Crystals of space group F-43m and their calculated Debye temperature, bulk modulus and volume per atom

This entry collects the Debye temperature, bulk modulus and volume per atom of 15 crystals of space group F-43m. The values are results of MACE-MPA-0 calculations performed with MACE 0.3.16.

| crystal | elastic Debye temperature (K) | bulk modulus (GPa) | volume per atom (Å³) |
|---|---|---|---|
| TiNbRu4 | 294.89 | 230.18 | 15.48 |
| ErNi4Ag | 349.44 | 145.14 | 14.01 |
| Zn4TeO7 | 370.00 | 116.43 | 13.81 |
| MgZnRh4O8 | 373.13 | 160.63 | 11.59 |
| SnSiO4 | 374.14 | 100.79 | 22.93 |
| HfZn4SnO8 | 390.43 | 143.83 | 12.04 |
| TiAlNi4 | 454.58 | 162.94 | 12.32 |
| KBaNbPbO6 | 455.03 | 126.26 | 14.98 |
| FeCoRuSi | 500.95 | 241.40 | 12.17 |
| Cr2AlCo | 511.66 | 142.26 | 11.90 |
| BaSrHfTiO6 | 529.12 | 165.80 | 13.58 |
| BaSrZrGeO6 | 546.14 | 153.34 | 13.31 |
| ZnAl4CdO8 | 608.16 | 174.76 | 10.27 |
| CaMgAl4O8 | 657.41 | 167.35 | 10.40 |
| Al4GaCuO8 | 693.24 | 195.25 | 9.73 |

A tendency is apparent: the Debye temperature is mostly lower in those crystals where the volume per atom is larger. The tendency does not hold for BaSrHfTiO6 and MgZnRh4O8. With a volume per atom of 13.58 Å³, BaSrHfTiO6 lies above MgZnRh4O8 at 11.59 Å³, yet the Debye temperature of BaSrHfTiO6 is higher, with 529.12 K against 373.13 K. The mean volume per atom is 10.92 Å³ for the 5 crystals that contain aluminium, as against 14.39 Å³ for the rest of the table. At the upper end of the range in volume per atom stands SnSiO4, with 22.93 Å³. At the lower end stands Al4GaCuO8, with 9.73 Å³.